**Calculated formation energy, mean nearest-neighbour distance and density of crystals of two elements**

The 16 crystals of two elements in the table below were treated with SevenNet-l3i5 in SevenNet, and their calculated formation energy, mean nearest-neighbour distance and density are listed. Unlike the other columns, the mean atomic mass is obtained from the formula rather than from the calculations.

| crystal | structure | formation energy (eV/atom) | mean atomic mass (u) | mean nearest-neighbour distance (Å) | density (g/cm³) |
|---|---|---|---|---|---|
| BeF2 | P3_121 | −3.312 | 15.67 | 1.56 | 2.25 |
| TiO2 | P4_2/mnm | −3.017 | 26.62 | 1.96 | 4.13 |
| SnO2 | I4/m | −1.571 | 50.24 | 2.08 | 5.31 |
| KI | CsCl type | −1.539 | 83.00 | 3.76 | 3.37 |
| Na2Se | antifluorite | −1.083 | 41.65 | 2.96 | 2.59 |
| NiSi | P2_13 | −0.437 | 43.39 | 2.39 | 6.28 |
| FeSi | NiAs type | −0.409 | 41.97 | 2.35 | 6.20 |
| MnPd | CsCl type | −0.218 | 80.68 | 2.71 | 8.76 |
| YFe3 | R-3m | −0.137 | 64.11 | 2.59 | 6.91 |
| CaCu5 | P6/mmm | −0.121 | 59.63 | 2.57 | 6.54 |
| InNi2 | P6_3/mmc | −0.053 | 77.40 | 2.53 | 9.16 |
| TaAl | P-3m1 | −0.044 | 103.97 | 2.80 | 9.94 |
| Cd3Bi2 | Pn-3m | 0.091 | 151.04 | 3.07 | 7.07 |
| MnSb | zinc blende | 0.389 | 88.35 | 2.68 | 4.94 |
| TaAl2 | fluorite | 0.612 | 78.30 | 2.72 | 6.32 |
| BP | rock salt | 0.767 | 20.89 | 2.20 | 3.26 |

A higher density is, on the whole, accompanied by a higher mean atomic mass. This tendency is not without exceptions. NiSi has a higher density than KI (6.28 g/cm³ against 3.37 g/cm³), yet its mean atomic mass is lower (43.39 u against 83.00 u).

Its heavier atoms notwithstanding, KI is less dense than NiSi. This follows from the greater room each atom occupies in KI: 40.9 Å³, against 11.5 Å³. Of the crystals considered, TaAl has the highest density, at 9.94 g/cm³, whereas BeF2, at 2.25 g/cm³, has the lowest.